# Crystals of two elements compared by products of resistivity and mean free path

Calculations with vdW-DF-cx in SIESTA 5.4.2 gave the products of resistivity and mean free path of the 9 crystals of two elements in this table. Only the mean atomic mass is taken from the formula. The calculations do not supply it.

```
crystal            mean atomic mass (u)  resistivity × mean free path (×10⁻¹⁶ Ω m²)
BiI2 (I4/mmm)                     154.3                                      18.018
PtTe2 (CdI2 type)                 150.1                                      16.214
CuIr (P4/mmm)                     127.9                                       4.395
SbI2 (I4/mmm)                     125.2                                      18.035
PdTe2 (CdI2 type)                 120.5                                      12.702
CuPd (CsCl type)                   85.0                                       9.246
TiAl (P4/mmm)                      37.4                                       8.811
TiC (rock salt)                    29.9                                      23.544
VH2 (fluorite)                     17.7                                       7.094
```

In this table, product of resistivity and mean free path and mean atomic mass show no clear relation. The largest product of resistivity and mean free path belongs to TiC, at 23.544 ×10⁻¹⁶ Ω m², and the smallest product of resistivity and mean free path to CuIr, at 4.395 ×10⁻¹⁶ Ω m².